The table lists Young's modulus and bulk modulus for 10 crystals that contain cobalt, calculated with PET-OMat-S in UPET. Unlike the other columns, the mean atomic mass needs no calculation: the formula fixes it.

```
crystal               Young's modulus (GPa)  bulk modulus (GPa)  mean atomic mass (u)
Al8CoCu2Rh (P422)                     41.21                  97                 42.07
CoNiSe4 (P2/m)                       101.94                  95                 72.25
Co2NiRuSi8 (P4/mmm)                  150.05                 162                 41.86
CeFeCoGe2 (I-4m2)                    167.93                 113                 80.03
Hf2CoPt3Si4 (Cm)                     171.36                 181                111.35
CoCu (Cm)                            177.51                 166                 61.24
Ta4AlCo8Ag3 (I4/mmm)                 195.89                 194                 96.62
Cd2Co3Ni3N2 (P-4m2)                  198.54                 182                 60.57
Co2PtRuSi4 (Pm)                      240.12                 188                 65.79
TiCoP (half-Heusler)                 254.85                 183                 45.92
```

The Young's modulus ranges from 41.21 GPa for Al8CoCu2Rh to 254.85 GPa for TiCoP. The Young's modulus and the bulk modulus tend to rise together, with some exceptions. Not every pair follows this. For TiCoP the Young's modulus is 254.85 GPa, for Ta4AlCo8Ag3 it is 195.89 GPa, yet the bulk modulus of TiCoP, at 183 GPa, is lower than the 194 GPa of Ta4AlCo8Ag3.